**A table of minimum optical phonon frequency and shear modulus for crystals of space group Pm**

The table below collects the minimum optical phonon frequency and shear modulus for 13 crystals of space group Pm, computed with PET-MAD-S 1.6+D3(BJ) in UPET. Keep in mind that the mean atomic mass is not an output of the calculations, because the formula fixes it.

```
crystal      min. optical phonon at Γ (cm⁻¹)  shear modulus (GPa)  mean atomic mass (u)
Mg3Cd5Te8                                 28                11.90                103.49
Al8Te3Se3S2                               17                15.70                 56.23
Ga2In2TeSe3                               44                15.92                 91.70
ZnHg3SeS3                                 20                16.01                105.29
Ga4Tl4Se7S                                18                16.71                105.08
BiSb3Te3Se3                               42                17.84                119.40
ZrHf3Te3Se5                               19                20.66                117.03
ZrHf3Se2S6                                22                23.21                 81.42
In3SbAsP                                  34                24.61                 95.35
Al6SbAsP4                                 59                41.34                 40.21
Ga6SbAsP4                                 53                44.48                 61.58
Al4AsP3                                   90                46.38                 34.47
TaSbO5                                    61                67.80                 54.67
```

If we look down the minimum optical phonon frequency column, Al4AsP3 has the highest minimum optical phonon frequency, 90 cm⁻¹, while Al8Te3Se3S2 has the lowest minimum optical phonon frequency, 17 cm⁻¹. Most of the time, the crystal with the higher shear modulus is also the one with the higher minimum optical phonon frequency. Take Ga4Tl4Se7S and Mg3Cd5Te8, though. The shear modulus of Ga4Tl4Se7S is higher, 16.71 GPa to 11.90 GPa, but its minimum optical phonon frequency, at 18 cm⁻¹, is lower than the 28 cm⁻¹ of Mg3Cd5Te8. The 4 crystals that contain phosphorus have a mean minimum optical phonon frequency of 59 cm⁻¹, and the rest a mean of 30 cm⁻¹. Some of these crystals exist only on paper, and calculations of this kind cannot tell whether all of them can be made.